### Results for crystals of space group F-43m: density and volume per atom

With PBE in the unnamed code, the density and volume per atom were calculated for 10 crystals of space group F-43m, and the table collects the results. Only the mean atomic mass is taken directly from the formula.

| crystal | density (g/cm³) | volume per atom (Å³) | mean atomic mass (u) |
|---|---|---|---|
| W4Sn | 13.2 | 21.5 | 171 |
| Ta2Sn | 11.3 | 23.5 | 160 |
| NaIrRe4 | 16.2 | 16.4 | 160 |
| Sb | 3.8 | 53.9 | 122 |
| WSe2 | 9.5 | 19.9 | 114 |
| SnAs2 | 5.8 | 25.5 | 90 |
| BaCaBr4 | 4.0 | 34.0 | 83 |
| SiBr5 | 2.1 | 56.0 | 71 |
| Ca4AlTl | 3.0 | 35.5 | 65 |
| Na4BI | 2.1 | 30.0 | 38 |

In the table, the largest volume per atom belongs to SiBr5 (56.0 Å³) and the smallest volume per atom to NaIrRe4 (16.4 Å³). The density and the volume per atom tend to move in opposite directions across the table.

The tendency does not hold for Sb and Na4BI: the density of Sb is higher (3.8 g/cm³ against 2.1 g/cm³), but its volume per atom, 53.9 Å³, is larger than that of Na4BI, 30.0 Å³. Sb owes its greater density over Na4BI to the mass of its atoms: 122 u on average, compared with 38 u. Since density is mass per atom over volume per atom, this outweighs its larger volume per atom.